## Table of density of states near the Fermi level, formation energy and mean nearest-neighbour distance: crystals of three elements

LDA calculations in VASP 6.6.1 gave the density of states near the Fermi level, formation energy and mean nearest-neighbour distance listed here for 6 crystals of three elements.

```
crystal    structure  DOS within 0.2 eV of the Fermi level (states/eV per atom)  formation energy (eV/atom)  mean nearest-neighbour distance (Å)
NbWO4          I-4m2                                                        0.2                       -2.60                                1.978
ZrMoN2        P4/mmm                                                        0.6                       -1.33                                2.196
TaMo3N4        P-3m1                                                        0.4                       -0.96                                2.147
TiTaC2        P4/mmm                                                        0.3                       -0.85                                2.172
Hf2Al3Ni        R-3m                                                        0.9                       -0.55                                2.642
Mg3Hf3Tl2       Amm2                                                        0.6                       -0.01                                2.948
```

The density of states near the Fermi level mostly rises with the mean nearest-neighbour distance: a larger mean nearest-neighbour distance tends to come with a higher density of states near the Fermi level. TiTaC2 goes against this: its mean nearest-neighbour distance is larger than that of TaMo3N4 (2.172 Å against 2.147 Å), yet its density of states near the Fermi level is lower (0.3 states/eV per atom against 0.4 states/eV per atom). Similar in mean nearest-neighbour distance, at 2.196 Å and 2.172 Å, ZrMoN2 and TiTaC2 differ clearly in density of states near the Fermi level, at 0.6 states/eV per atom and 0.3 states/eV per atom.